Density, effective electron mass and minimum optical phonon frequency of crystals of two elements

Below are 9 crystals of two elements. The columns give their density, effective electron mass and minimum optical phonon frequency. These values come from PBE+D3(BJ) calculations in CP2K.

| crystal | structure | density (g/cm³) | electron mass (mₑ) | min. optical phonon at Γ (cm⁻¹) |
|---|---|---|---|---|
| CdSe | wurtzite | 5.474 | 0.06 | 26.0 |
| Ba3Ge2 | P4_32_12 | 5.317 | 0.60 | 30.1 |
| Ba3Si2 | P4_32_12 | 4.734 | 1.48 | 34.5 |
| Bi2S3 | R-3m | 6.736 | 0.18 | 48.8 |
| SnO2 | rutile | 6.620 | 0.15 | 74.9 |
| PbO | P4/nmm | 8.851 | 0.29 | 81.4 |
| GaSe | P6_3/mmc | 4.975 | 0.10 | 88.8 |
| BaO | P4/nmm | 5.932 | 0.38 | 116.2 |
| SnS2 | CdI2 type | 4.513 | 0.35 | 195.2 |

There is no clear trend of the density with the minimum optical phonon frequency in this table. Of all crystals here, SnS2 has the highest minimum optical phonon frequency. Its value is 195.2 cm⁻¹. The lowest minimum optical phonon frequency is that of CdSe, at 26.0 cm⁻¹.